Here we collect 7 films with (110) faces. For each one the table gives the electron affinity, ionisation energy and band gap, calculated with PBE using SIESTA 5.4.2. All structures used here were first relaxed with LDA.

| crystal | crystal structure | film | electron affinity (eV) | ionisation energy (eV) | band gap (eV) |
|---|---|---|---|---|---|
| ScInN2(110) | P4/mmm | 4.5 Å | 3.43 | 3.6 | 0.18 |
| SiO2(110) | I-4 | 6.2 Å | 4.35 | 8.0 | 3.62 |
| SiC(110) | zinc blende | 7.7 Å, H-capped | 3.09 | 5.2 | 2.06 |
| Cs2NaScF6(110) | Fm-3m | 12.1 Å | 0.99 | 7.4 | 6.41 |
| Sb4Te5Se(110) | C2/m | 14.2 Å | 4.41 | 4.6 | 0.20 |
| ZnTe(110) | zinc blende | 8.5 Å | 2.67 | 5.1 | 2.39 |
| LuYN2(110) | P4/mmm | 4.7 Å | 2.08 | 2.4 | 0.36 |

On the whole, a larger band gap goes with a higher ionisation energy in this table. Expect some exceptions. Not every pair follows this. For Cs2NaScF6(110) the band gap is 6.41 eV and the ionisation energy is 7.4 eV. For SiO2(110) they are 3.62 eV and 8.0 eV. So the larger band gap here comes with the lower ionisation energy. SiO2(110) comes out on top in ionisation energy, at 8.0 eV, while LuYN2(110) sits at the bottom with 2.4 eV.